Ionisation energy, minimum direct gap and electron affinity calculated for films that contain indium

r2SCAN calculations with the unnamed plane-wave code were performed for 11 films that contain indium, and the resulting ionisation energy, minimum direct gap and electron affinity are given in the table. All calculations were carried out on structures previously relaxed with PBE.

| crystal | crystal structure | film | ionisation energy (eV) | minimum direct gap (eV) | electron affinity (eV) |
|---|---|---|---|---|---|
| ScAlIn2N4(010) | Cm | 6.9 Å | 5.093 | 1.556 | 3.54 |
| AlGaIn3As3N2(010) | Cm | 3.9 Å | 5.655 | 2.324 | 3.57 |
| GaIn4P5(11-20) | R3m | 8.3 Å | 5.506 | 1.640 | 3.87 |
| Al2Ga2InSb5(11-20) | R3m | 8.9 Å | 4.920 | 1.275 | 3.94 |
| In5AsP4(100) | Imm2 | 8.5 Å | 5.401 | 1.445 | 3.96 |
| InCuSe2(110) | I-42d | 6.2 Å | 5.334 | 1.176 | 4.33 |
| In5As4N(11-20) | R3m | 8.5 Å | 5.266 | 0.795 | 4.47 |
| Ga2InSbAs2(11-20) | P3m1 | 6.4 Å | 5.101 | 0.881 | 4.49 |
| AlGa2In2As5(11-20) | R3m | 6.3 Å | 5.298 | 0.913 | 4.62 |
| GaIn3N4(010) | Cm | 7.0 Å | 5.580 | 0.949 | 4.71 |
| GaInSe3(11-20) | R3c | 3.4 Å | 6.263 | 0.946 | 5.45 |

Crystals with a larger electron affinity tend to show a smaller minimum direct gap. An exception is provided by GaIn3N4(010) and In5As4N(11-20): GaIn3N4(010) has the larger electron affinity (4.71 eV against 4.47 eV), yet its minimum direct gap is larger (0.949 eV against 0.795 eV). Although the electron affinities of ScAlIn2N4(010) and AlGaIn3As3N2(010) are almost equal, at 3.54 eV and 3.57 eV, their minimum direct gaps differ markedly, at 1.556 eV and 2.324 eV. Among the crystals listed, GaInSe3(11-20) exhibits the largest electron affinity, at 5.45 eV, while ScAlIn2N4(010) exhibits the smallest, at 3.54 eV.